The following table holds calculated Debye temperature, Young's modulus and density for 7 crystals that contain arsenic. The calculations used PET-MAD-S 1.6 and were run in UPET.

| crystal | elastic Debye temperature (K) | Young's modulus (GPa) | density (g/cm³) |
|---|---|---|---|
| Bi7As (R3m) | 123 | 35 | 9.09 |
| Ga4As3F3 (C2) | 280 | 64 | 4.97 |
| Li2Be2SbAs (P-6m2) | 361 | 72 | 3.57 |
| Al2AsP (P-3m1) | 392 | 95 | 3.88 |
| CaMg2AsN (C2/m) | 460 | 99 | 2.76 |
| GaAlAs2 (Pmn2_1) | 348 | 100 | 4.47 |
| BAs (zinc blende) | 655 | 274 | 5.20 |

The Debye temperature and the Young's modulus mostly rise together: crystals with a higher Debye temperature usually show a higher Young's modulus. Al2AsP and GaAlAs2 go against this tendency: Al2AsP has the higher Debye temperature of the two (392 K against 348 K), yet its Young's modulus, 95 GPa, is lower than that of GaAlAs2, 100 GPa. With 274 GPa, BAs has the highest Young's modulus of all, while the Young's modulus of Bi7As, 35 GPa, is the lowest in the table.